Shear modulus and formation energy of crystals that contain phosphorus

This table gives calculated shear modulus and formation energy for 15 crystals that contain phosphorus. The calculations used PET-OMAD-S and were run in UPET 0.3.1.

| crystal | shear modulus (GPa) | formation energy (eV/atom) |
|---|---|---|
| V4AsPC2 (P-6m2) | 132.9 | -0.717 |
| Ta2Nb3P5 (Amm2) | 105.1 | -1.066 |
| Zr4PN3 (Pm-3m) | 104.5 | -1.546 |
| Al3PN2 (Cmc2_1) | 88.9 | -1.061 |
| Mg3PN (Pnma) | 67.2 | -0.804 |
| Al4SbP2N (Pmm2) | 44.5 | -0.499 |
| BaPd2P2 (I4/mmm) | 44.2 | -0.799 |
| GaAlP2 (I-42d) | 43.8 | -0.482 |
| LiYAuP2 (Pmmm) | 37.5 | -0.855 |
| Al2Ga2InAs4P (Cm) | 34.2 | -0.341 |
| Ga4Cu2P2Se3S (C2) | 33.9 | -0.463 |
| GaIn2AsP2 (Cm) | 31.5 | -0.239 |
| Mg2CdAsP (P3m1) | 24.6 | -0.438 |
| AlIn3Sb2P2 (Amm2) | 24.0 | -0.134 |
| Li2PbAsP (P4mm) | 9.9 | -0.089 |

Where the formation energy is higher, the shear modulus is usually lower. V4AsPC2 and Al3PN2 are an exception. V4AsPC2 has a higher formation energy than Al3PN2 (-0.717 eV/atom and -1.061 eV/atom), but a higher shear modulus (132.9 GPa and 88.9 GPa).

Here is a further case. LiYAuP2 has a formation energy of -0.855 eV/atom and a shear modulus of 37.5 GPa. Al4SbP2N has a higher formation energy of -0.499 eV/atom, yet its shear modulus is higher, at 44.5 GPa. The mean formation energy is -0.238 eV/atom among the 3 crystals that contain indium and -0.735 eV/atom among the others. By formation energy, Li2PbAsP comes out on top with -0.089 eV/atom and Zr4PN3 at the bottom with -1.546 eV/atom.